Crystals that contain europium: net spin moment per atom and formation energy

For 9 crystals that contain europium, the following table gives the net spin moment per atom and formation energy as calculated with PBE+U in VASP.

| crystal | net moment per atom (μB) | formation energy (eV/atom) |
|---|---|---|
| EuMoC4 (Pbam) | 1.174 | 0.484 |
| EuNi2Au4 (C2/c) | 0.955 | −0.242 |
| Eu12Pd6Ge (Im-3) | 4.643 | −0.468 |
| Eu2Cu6P5 (I4/mmm) | 1.067 | −0.490 |
| Ba2EuGe2 (P4_32_12) | 0.000 | −0.530 |
| EuZnW2O8 (P2/c) | 0.583 | −2.393 |
| Eu3Mo2O9 (R-3c) | 1.500 | −2.671 |
| Eu3Nb2CdO9 (P-3m1) | 1.400 | −2.956 |
| Li2EuSiO4 (P3_121) | 0.875 | −3.014 |

Knowing the net spin moment per atom of a crystal here tells you little about its formation energy. Looking down the formation energy column, the largest value belongs to EuMoC4 (0.484 eV/atom) and the smallest to Li2EuSiO4 (−3.014 eV/atom). On average, the formation energy is −2.758 eV/atom for the 4 crystals that contain oxygen and −0.249 eV/atom for the rest. These results do not show whether each crystal can be made. Some of them exist only on paper so far.